# Crystals of three elements: Fermi velocity and density of states near the Fermi level

For 16 crystals of three elements, Fermi velocity and density of states near the Fermi level were calculated with r2SCAN+rVV10, using VASP. The table gives the results. Structures come from an earlier relaxation with PBEsol. The formula alone gives the mean atomic mass. It is not an output of the calculations.

<table>
<tr><th>crystal</th><th>structure</th><th>mean Fermi velocity (×10⁵ m/s)</th><th>mean atomic mass (u)</th><th>DOS within 0.2 eV of the Fermi level (states/eV per atom)</th></tr>
<tr><td>Hg2PF</td><td>R3m</td><td>5.6</td><td>112.79</td><td>0.20</td></tr>
<tr><td>Ga2PBr</td><td>P4/mmm</td><td>8.5</td><td>62.58</td><td>0.29</td></tr>
<tr><td>MnWB2</td><td>Amm2</td><td>4.5</td><td>65.10</td><td>0.32</td></tr>
<tr><td>Be2CoNi</td><td>Heusler</td><td>5.6</td><td>33.91</td><td>0.33</td></tr>
<tr><td>MoSiC2</td><td>R3m</td><td>3.2</td><td>37.01</td><td>0.36</td></tr>
<tr><td>TaSiC2</td><td>R3m</td><td>3.8</td><td>58.26</td><td>0.36</td></tr>
<tr><td>CdSiBi2</td><td>P3m1</td><td>4.3</td><td>139.61</td><td>0.42</td></tr>
<tr><td>NbSiC2</td><td>R3m</td><td>3.5</td><td>36.25</td><td>0.43</td></tr>
<tr><td>TiNbN2</td><td>P4/mmm</td><td>8.2</td><td>42.20</td><td>0.44</td></tr>
<tr><td>MnNi2Sb</td><td>Heusler</td><td>5.0</td><td>73.52</td><td>0.48</td></tr>
<tr><td>Ti2SiPb</td><td>P-6m2</td><td>2.9</td><td>82.75</td><td>0.54</td></tr>
<tr><td>TiCuO2</td><td>R-3m</td><td>3.0</td><td>35.85</td><td>0.56</td></tr>
<tr><td>HgRuAs2</td><td>R3m</td><td>3.8</td><td>112.88</td><td>0.80</td></tr>
<tr><td>CoNi2Pt</td><td>R-3m</td><td>3.5</td><td>92.85</td><td>1.05</td></tr>
<tr><td>Fe2AsCl</td><td>P-6m2</td><td>1.8</td><td>55.52</td><td>1.19</td></tr>
<tr><td>LaCeMg2</td><td>Heusler</td><td>1.5</td><td>81.91</td><td>1.75</td></tr>
</table>

Of all entries, LaCeMg2 shows the highest density of states near the Fermi level (1.75 states/eV per atom) and Hg2PF the lowest (0.20 states/eV per atom). Mostly, the Fermi velocity is lower in crystals whose density of states near the Fermi level is higher. The tendency does not always hold. For MnNi2Sb, the density of states near the Fermi level is higher than for MoSiC2 (0.48 states/eV per atom against 0.36 states/eV per atom), and still its Fermi velocity is higher (5.0 ×10⁵ m/s against 3.2 ×10⁵ m/s).